Computed lattice parameter c and volume per atom of crystals of space group Pmc2_1

We calculated the lattice parameter c and volume per atom of 7 crystals of space group Pmc2_1 with LDA. The calculations were run in Quantum ESPRESSO 7.5, and the results are collected in the table below. Unlike the other columns, the mean atomic mass was not calculated but simply taken from the formula.

| crystal | c (Å) | volume per atom (Å³) | mean atomic mass (u) |
|---|---|---|---|
| HfTiSi2 | 6.626 | 15.3 | 70.63 |
| MgZnSe2 | 6.606 | 23.4 | 61.91 |
| GaAlAs2 | 6.531 | 22.2 | 61.64 |
| GaAlP2 | 6.286 | 19.8 | 39.66 |
| Pt2SiGe | 5.647 | 15.2 | 122.72 |
| Ni2SiGe | 5.130 | 12.1 | 54.53 |
| GaAlN2 | 5.061 | 10.7 | 31.18 |

The lattice parameter c ranges from 5.061 Å for GaAlN2 to 6.626 Å for HfTiSi2. Broadly, the lattice parameter c follows the volume per atom: a larger volume per atom mostly goes with a larger lattice parameter c. GaAlAs2 and HfTiSi2 show an exception. The volume per atom is larger for GaAlAs2 (22.2 Å³, against 15.3 Å³ for HfTiSi2), yet the lattice parameter c of GaAlAs2 is smaller: 6.531 Å against 6.626 Å. The values GaAlN2 5.061 Å, GaAlP2 6.286 Å, GaAlAs2 6.531 Å show the lattice parameter c increasing steadily as one element is replaced by the next heavier member of its group. Volumes from LDA are usually a little smaller than measured ones, which makes the densities slightly too high.